Calculated electron affinity, ionisation energy and band gap of films with (101) faces

In the table below are the electron affinity, ionisation energy and band gap of 7 films with (101) faces. These values were not taken from elsewhere but calculated by us with PBE in GPAW 26.7.0. Structural relaxation had already been carried out with PBEsol before these values were calculated.

```
crystal        crystal structure    film  electron affinity (eV)  ionisation energy (eV)  band gap (eV)
HfO2(101)               P4_2/nmc  11.7 Å                     2.5                     6.8            4.2
TiO2(101)               I4_1/amd  10.5 Å                     4.9                     7.5            2.6
TeO2(101)               P4_32_12   8.1 Å                     3.7                     6.0            2.3
ZnGa2S4(101)               I-42m  18.6 Å                     4.3                     6.3            2.0
In2CdSe4(101)              I-42m  10.4 Å                     4.5                     5.5            1.1
PtS(101)                P4_2/mmc  12.1 Å                     4.9                     5.3            0.4
InTe(101)                 I4/mcm   8.1 Å                     4.0                     4.2            0.2
```

Among these crystals, HfO2(101) has the largest band gap, at 4.2 eV, while InTe(101) has the smallest, at 0.2 eV. In most cases, the crystals whose band gap is larger are also those whose ionisation energy is higher. The comparison between HfO2(101) and TiO2(101) runs the other way. Although the band gap of HfO2(101) is larger, at 4.2 eV against 2.6 eV, its ionisation energy is lower, at 6.8 eV against 7.5 eV. On average, the band gap is 3.0 eV among the 3 crystals that contain oxygen, compared with 0.9 eV among the rest of the table.